Each row of the table is one of 11 crystals of space group Pmm2 that contain tungsten. The columns give density and mean nearest-neighbour distance, calculated with PBEsol and the program VASP.

```
crystal     density (g/cm³)  mean nearest-neighbour distance (Å)
WSeO6                   5.6                                1.778
Ti2Al5W                 5.6                                2.701
TiWO5                   5.7                                1.826
HfWO5                   7.5                                1.889
ZrTiW2N4               11.4                                2.148
VWCN                   11.5                                2.112
NbWCN                  12.0                                2.197
Ag2Pt2WMo3             14.6                                2.713
TaWCN                  15.4                                2.202
Pt2Ir2WMo3             17.6                                2.721
PtIrW2                 21.1                                2.730
```

Compare any two crystals in the table. In most cases, the one with the higher density also has the larger mean nearest-neighbour distance. An exception to the trend: VWCN has a higher density than Ti2Al5W (11.5 g/cm³ against 5.6 g/cm³), but a smaller mean nearest-neighbour distance (2.112 Å against 2.701 Å).